Density of states near the Fermi level, net spin moment per atom, degree of spin polarisation near the Fermi level and Fermi velocity of crystals that contain cobalt

For 7 crystals that contain cobalt, the table gives the density of states near the Fermi level, net spin moment per atom, degree of spin polarisation near the Fermi level and Fermi velocity as calculated with rMS-RPBEl in VASP. We use crystal structures that were previously relaxed with PBEsol.

```
crystal,structure,DOS within 0.2 eV of the Fermi level (states/eV per atom),net moment per atom (μB),degree of spin polarisation (%),mean Fermi velocity (×10⁵ m/s)
AlCoCuRu,P4mm,0.9,0.5,44,2.894
Co2NiRh,Pmm2,0.7,1.3,34,3.509
CoPd,Pmma,0.7,1.2,62,3.686
TiCo,CsCl type,0.6,0.4,64,4.260
FeCoNiPt,Pmmm,0.4,1.4,18,4.837
FeCoPdPt,Pmmm,0.4,1.4,16,5.219
Fe2CoGe,F-43m,0.4,1.3,38,4.112
```

- The data show a broad trend in which the degree of spin polarisation near the Fermi level is lower where the net spin moment per atom is larger.
- The tendency does not hold for CoPd and AlCoCuRu. With a net spin moment per atom of 1.2 μB, CoPd exceeds AlCoCuRu (0.5 μB) in this respect, but its degree of spin polarisation near the Fermi level of 62 % is higher than that of AlCoCuRu, which is 44 %.
- Separating the 3 crystals that contain iron from the rest gives mean values of net spin moment per atom of 1.4 μB and 0.8 μB, respectively.